# Crystals with the wurtzite structure with their computed lattice parameter c and mean nearest-neighbour distance

The table below lists the lattice parameter c and mean nearest-neighbour distance of 14 crystals with the wurtzite structure. All values were calculated with PW91 in SIESTA 5.4.2.

| crystal | c (Å) | mean nearest-neighbour distance (Å) |
|---|---|---|
| AlSb | 7.26 | 2.70 |
| VN | 5.49 | 1.87 |
| CuCl | 6.36 | 2.36 |
| MgSe | 6.89 | 2.61 |
| InSb | 7.72 | 2.88 |
| BN | 4.23 | 1.57 |
| CdO | 5.76 | 2.22 |
| MgTe | 7.53 | 2.83 |
| ZnO | 5.26 | 1.99 |
| InN | 5.84 | 2.20 |
| ZnS | 6.27 | 2.35 |
| ZnSe | 6.59 | 2.48 |
| ZnTe | 7.10 | 2.66 |
| GaAs | 6.70 | 2.50 |

There is a general tendency for a larger lattice parameter c to go with a larger mean nearest-neighbour distance. Do not expect it to hold for every pair. VN runs against this trend. Its lattice parameter c is larger than that of ZnO (5.49 Å against 5.26 Å), yet its mean nearest-neighbour distance is smaller (1.87 Å against 1.99 Å).